The density of states near the Fermi level and maximum zone-centre phonon frequency without LO shift given here for 21 crystals that contain tin are results of PBE calculations carried out with GPAW.

\begin{tabular}{lrrr}
\hline
crystal & structure & DOS within 0.2 eV of the Fermi level (states/eV per atom) & max. phonon at Γ, no LO shift (cm⁻¹) \\
\hline
AuSn3 & Fm-3m & 0.5 & 87.1 \\
Sn5C3 & P-43m & 0.2 & 459.2 \\
NiCuAgSn & F-43m & 0.4 & 172.5 \\
SnPb & zinc blende & 0.2 & 134.8 \\
CuAg2Sn & Heusler & 0.2 & 132.9 \\
SnPb & NiAs type & 0.5 & 97.2 \\
TiFeSn & half-Heusler & 1.0 & 235.2 \\
Si2GeSnC2 & P3m1 & 0.1 & 755.6 \\
LuAuSn & half-Heusler & 0.1 & 135.2 \\
SnPbTe3 & R3m & 0.5 & 151.1 \\
Ni2AgSn & Heusler & 0.6 & 194.6 \\
Cu2AgSn & Heusler & 0.2 & 149.4 \\
SiSn & P3m1 & 0.2 & 436.2 \\
LiMgSn & half-Heusler & 0.4 & 374.5 \\
Li2MgSn & Heusler & 0.2 & 329.8 \\
GeSn2C & P3m1 & 0.2 & 505.2 \\
LiPd2Sn & Heusler & 0.4 & 340.4 \\
AgSn & Pmmn & 0.4 & 119.3 \\
SiSn & rock salt & 0.5 & 184.9 \\
MnGeSn & P4/nmm & 0.7 & 201.4 \\
MnAuSn & half-Heusler & 0.3 & 154.2 \\
\hline
\end{tabular}

For these crystals, the maximum zone-centre phonon frequency without LO shift shows no clear dependence on the density of states near the Fermi level. Crystals that contain carbon, 3 in number, have a mean maximum zone-centre phonon frequency without LO shift of 573.3 cm⁻¹. For the others the mean is 201.7 cm⁻¹.